For 6 point defects in crystals that contain hafnium, the table gives the gap between filled and empty levels and defect formation energy. These are calculated values, obtained with PBE in Quantum ESPRESSO.

| crystal | crystal structure | defect | gap between filled and empty levels (eV) | defect formation energy (eV) |
|---|---|---|---|---|
| ZrHf3O8 | Pmm2 | Zr-on-Hf antisite (site 1 of 2), cell of 24 atoms | 4.40 | 0.3 |
| Zr2HfTiO8 | Cmm2 | Ti-on-Zr antisite (site 1 of 2), cell of 24 atoms | 2.51 | 1.3 |
| HfSn3O8 | P2/m | Hf-on-Sn antisite (site 2 of 2), cell of 24 atoms | 1.84 | -5.5 |
| HfAg2WS6 | R3 | Li interstitial, cell of 31 atoms | 0.00 | -1.8 |
| Ba2HfTiO6 | Amm2 | Li interstitial, cell of 31 atoms | 0.00 | 1.2 |
| Hf3TiO8 | C222 | Hf vacancy (site 2 of 2), cell of 35 atoms | 0.00 | 16.7 |

If we sort the crystals by gap between filled and empty levels, their defect formation energy follows no clear pattern.